Crystals that contain selenium: computed volumes per atom

Calculations with optPBE-vdW in VASP were carried out for 16 crystals that contain selenium, and the resulting volumes per atom are collected in the table. The mean atomic mass in the table is not a result of the calculations but follows directly from the formula.

```
crystal                mean atomic mass (u)  volume per atom (Å³)
ZnSe (P6_222)                         72.18                 21.72
HfTiSe4 (P2/m)                        90.37                 24.65
Nb5Se3S (Cm)                          81.50                 18.79
Bi4SeS (P-3m1)                       157.83                 31.45
ZnCuAgSiSe4 (I-4)                     72.60                 23.76
Hf3TiSe8 (P-3m1)                     101.26                 25.49
Ti5Se3S (Cm)                          56.48                 18.04
CdSe (P6_222)                         95.69                 26.83
Se3C4N5 (P-1)                         29.58                 15.46
MgCuAgSiSe4 (I-4)                     67.46                 24.46
Sb4SeS (P-3m1)                        99.68                 28.91
In4Cu4Se5S3 (Imm2)                    75.28                 24.45
InCuSe2 (P-4m2)                       84.08                 25.89
MgCdSe2 (R3m)                         73.66                 28.53
TiSe2 (CdI2 type)                     68.60                 22.90
ZnCd2Se3 (I2_12_12_1)                 87.85                 25.00
```

Where a crystal has a larger volume per atom than another, its mean atomic mass is in most cases higher as well. An exception is found for MgCuAgSiSe4 and Nb5Se3S: MgCuAgSiSe4 has the larger volume per atom of the two (24.46 Å³ against 18.79 Å³), yet its mean atomic mass is lower (67.46 u against 81.50 u). In terms of volume per atom, Bi4SeS comes out on top with 31.45 Å³, and Se3C4N5 at the bottom with 15.46 Å³.